# Calculated bulk modulus, mean nearest-neighbour distance and shear modulus of crystals that contain arsenic

All entries in the table below, the bulk modulus, mean nearest-neighbour distance and shear modulus of 9 crystals that contain arsenic, are results of calculations with MACE-MPA-0 performed in MACE 0.3.16.

| crystal | bulk modulus (GPa) | mean nearest-neighbour distance (Å) | shear modulus (GPa) |
|---|---|---|---|
| GaIn5As6 (Cm) | 53.0 | 2.6065 | 21.59 |
| Nb2AsP (Pmn2_1) | 194.3 | 2.5468 | 100.95 |
| Ga4SbAs3 (P-43m) | 53.7 | 2.5241 | 27.67 |
| Al2In3As4P (R3m) | 62.6 | 2.5189 | 25.28 |
| Al4GaBiAs4 (R3m) | 68.9 | 2.4937 | 27.39 |
| AlTlAsP (P3m1) | 64.0 | 2.4672 | 23.01 |
| Al3Ga2As4P (Imm2) | 78.9 | 2.4514 | 36.63 |
| Al5As4P (R3m) | 87.0 | 2.4461 | 36.65 |
| FeMoAsP (P3m1) | 186.0 | 2.3492 | 92.42 |

There is a general tendency for the bulk modulus to be higher where the shear modulus is higher. A counterexample is provided by Ga4SbAs3 and AlTlAsP. With a shear modulus of 27.67 GPa, Ga4SbAs3 lies above AlTlAsP at 23.01 GPa, but its bulk modulus, at 53.7 GPa, is lower than the 64.0 GPa found for AlTlAsP. The shear modulus spans a range from 21.59 GPa for GaIn5As6 to 100.95 GPa for Nb2AsP. If we separate out the 5 crystals that contain aluminium, their mean shear modulus comes to 29.79 GPa, while the rest average 60.66 GPa.